# Volume per atom, lattice parameter c and band gap of crystals of space group I-42d that contain tellurium

Calculated volume per atom, lattice parameter c and band gap for 10 crystals of space group I-42d that contain tellurium. Method: HSE06. Code: VASP. Not computed: mean atomic mass. It is fixed by the formula.

| crystal | volume per atom (Å³) | mean atomic mass (u) | c (Å) | band gap (eV) |
|---|---|---|---|---|
| AlCuTe2 | 27.7 | 86.4 | 12.02 | 2.20 |
| KGaTe2 | 36.9 | 91.0 | 9.60 | 2.18 |
| AlAgTe2 | 30.8 | 97.5 | 12.10 | 2.07 |
| Cd2TeS | 30.0 | 96.1 | 12.40 | 1.62 |
| MgHgTe2 | 34.5 | 120.0 | 13.08 | 1.57 |
| GaCuTe2 | 27.6 | 97.1 | 12.03 | 1.32 |
| GaAgTe2 | 30.8 | 108.2 | 12.15 | 1.19 |
| AlAuTe2 | 30.0 | 119.8 | 12.24 | 1.14 |
| InCuTe2 | 30.5 | 108.4 | 12.53 | 1.03 |
| GaAuTe2 | 29.9 | 130.5 | 12.27 | 0.27 |

For band gap, AlCuTe2 is at the top with 2.20 eV and GaAuTe2 at the bottom with 0.27 eV. As band gap goes up, mean atomic mass mostly goes down. A few rows do not fit. One case that does not fit: MgHgTe2 against GaAgTe2. The band gap of MgHgTe2 is larger (1.57 eV against 1.19 eV). Its mean atomic mass is higher (120.0 u against 108.2 u). Series with one element swapped down its group: AlCuTe2 2.20 eV, GaCuTe2 1.32 eV, InCuTe2 1.03 eV. Each step lowers band gap.